# Computed density, band gap and volume per atom across crystals with the rock-salt structure

The following values of density, band gap and volume per atom were calculated for 6 crystals with the rock-salt structure with r2SCAN+D3(BJ), using VASP 6.6.1.

| crystal | density (g/cm³) | band gap (eV) | volume per atom (Å³) |
|---|---|---|---|
| KH | 1.514 | 3.888 | 22.001 |
| MgS | 2.725 | 3.488 | 17.171 |
| MgO | 3.681 | 5.885 | 9.090 |
| MgSe | 4.294 | 2.486 | 19.968 |
| MgTe | 4.911 | 0.971 | 25.681 |
| LaS | 5.661 | 0.000 | 25.076 |

The largest band gap in the table belongs to MgO, at 5.885 eV. The smallest band gap belongs to LaS, at 0.000 eV. Across the table, the band gap generally falls as the density rises. The tendency does not hold for MgO and KH. Although MgO has the higher density, 3.681 g/cm³ compared with 1.514 g/cm³, its band gap of 5.885 eV is larger than the 3.888 eV of KH. Moving down the group in the series MgO 5.885 eV, MgS 3.488 eV, MgSe 2.486 eV, MgTe 0.971 eV, the band gap drops at each step.